**Crystals of space group C2/c that contain carbon and their density, volume per atom and lattice parameter c**

The table lists density, volume per atom and lattice parameter c for 8 crystals of space group C2/c that contain carbon. All values were calculated with PBE in CP2K.

```
crystal,density (g/cm³),volume per atom (Å³),c (Å)
Ta3WC4,14.796,10.9,5.42
HfTaWC3,14.393,11.1,5.47
HfTaMoC3,12.150,11.2,5.48
Ta2NbC3,12.138,11.2,5.48
HfTaVC3,11.398,10.8,5.43
TaNb2C3,9.877,11.3,5.49
Ti3CN2,5.186,9.8,5.24
K2CO3,2.321,16.5,6.97
```

At the top of the range in volume per atom stands K2CO3 with 16.5 Å³. At the bottom stands Ti3CN2 with 9.8 Å³. Crystals with a larger lattice parameter c mostly have a larger volume per atom as well. The trend does not hold for HfTaVC3 and Ta3WC4. Although the lattice parameter c of HfTaVC3 is larger (5.43 Å versus 5.42 Å), its volume per atom is smaller (10.8 Å³ versus 10.9 Å³).